### Computed gap between filled and empty levels and distance to the site's neighbours for indium-doped crystals that contain nitrogen

The table collects the calculated gap between filled and empty levels and distance to the site's neighbours of 6 indium-doped crystals that contain nitrogen, obtained with PBEsol as implemented in Quantum ESPRESSO 7.5.

<table>
<tr><th>crystal</th><th>crystal structure</th><th>defect</th><th>gap between filled and empty levels (eV)</th><th>mean distance to neighbours (Å)</th></tr>
<tr><td>Ga3AlN4</td><td>Pm</td><td>In-doped, cell of 32 atoms</td><td>2.133</td><td>2.1091</td></tr>
<tr><td>Ge2SiN4</td><td>I-42d</td><td>In-doped, cell of 28 atoms</td><td>0.000</td><td>2.0731</td></tr>
<tr><td>Sc3Al2GaN6</td><td>Cm</td><td>In-doped, cell of 24 atoms</td><td>2.732</td><td>2.1337</td></tr>
<tr><td>Si3Ge3N8</td><td>Imm2</td><td>In-doped, cell of 28 atoms</td><td>0.000</td><td>2.1408</td></tr>
<tr><td>Sc2GaN3</td><td>P-3m1</td><td>In-doped, cell of 24 atoms</td><td>1.090</td><td>2.2707</td></tr>
<tr><td>YGa3N4</td><td>P3m1</td><td>In-doped, cell of 32 atoms</td><td>1.435</td><td>2.1422</td></tr>
</table>

When the crystals are compared by gap between filled and empty levels, no consistent pattern in the distance to the site's neighbours emerges.